We consider 9 crystals that contain tungsten. Their volume per atom, maximum zone-centre phonon frequency without LO shift and minimum optical phonon frequency were calculated with UPET at the PET-OMat-S level and are listed below.

```
crystal           volume per atom (Å³)  max. phonon at Γ, no LO shift (cm⁻¹)  min. optical phonon at Γ (cm⁻¹)
HfTa4W2C7 (R3m)                 11.169                                   676                               61
WSi2 (P6/mmm)                   14.094                                   375                             -147
Ba2CuWSe6 (I4/m)                26.598                                   220                              -55
TaNbWMo3 (Cmm2)                 16.592                                   236                               60
W3Si5Ge (Fmm2)                  13.950                                   415                              122
TiV2WN4 (Pmm2)                   9.337                                   700                              218
V2W3 (C2/m)                     15.104                                   269                              132
WMoO5 (Pmma)                    12.556                                   823                              -68
HfAlWC (P-6m2)                  14.780                                   644                               57
```

Ba2CuWSe6 shows the largest volume per atom in the table (26.598 Å³), while the smallest belongs to TiV2WN4 (9.337 Å³). In general, a larger volume per atom goes together with a lower maximum zone-centre phonon frequency without LO shift. Compare WMoO5 with HfTa4W2C7. The volume per atom is larger for WMoO5 (12.556 Å³, against 11.169 Å³), while the maximum zone-centre phonon frequency without LO shift of WMoO5 is higher (823 cm⁻¹, against 676 cm⁻¹). Where the table gives a negative phonon frequency, the frequency is in fact imaginary, and the structure as given is therefore not stable.